### Computed effective hole mass, mean nearest-neighbour distance and formation energy of selected crystals of space group R-3m

The table below lists the effective hole mass, mean nearest-neighbour distance and formation energy of 18 crystals of space group R-3m. All values were calculated with PBE in VASP.

| crystal | hole mass (mₑ) | mean nearest-neighbour distance (Å) | formation energy (eV/atom) |
|---|---|---|---|
| Mg6ZnO7 | 1.727 | 2.1252 | -2.53 |
| Cs4NbBiCl12 | 3.364 | 2.7712 | -1.62 |
| Ca2TeO | 0.354 | 2.7220 | -1.98 |
| AlGa3H12 | 0.467 | 1.7456 | 0.19 |
| MgAl2N2 | 0.726 | 2.0181 | -0.94 |
| ScGa6InN8 | 0.671 | 2.1673 | -0.16 |
| CsNaCl2 | 1.387 | 3.0902 | -1.85 |
| RbBiO2 | 1.914 | 2.5830 | -1.25 |
| Hf2Ti3O10 | 0.701 | 2.0813 | -3.04 |
| Ta3Al3N8 | 0.666 | 1.9899 | -1.03 |
| SrSnSe2 | 0.332 | 3.0969 | -1.21 |
| Al3GaH12 | 0.631 | 1.7307 | 0.06 |
| Al3InCd2O8 | 1.775 | 2.0040 | -2.17 |
| YbZnS2 | 0.512 | 2.6486 | -1.33 |
| Na2CdSe2O6 | 4.798 | 1.9187 | -1.20 |
| BeAu4O6 | 1.286 | 1.9871 | -0.38 |
| SrZnS2 | 0.457 | 2.7280 | -1.21 |
| CuRhO2 | 2.088 | 1.9056 | -0.65 |

Of all entries, Na2CdSe2O6 shows the largest effective hole mass, at 4.798 mₑ, while SrSnSe2 shows the smallest effective hole mass, at 0.332 mₑ. No clear trend links the mean nearest-neighbour distance to the effective hole mass in this table.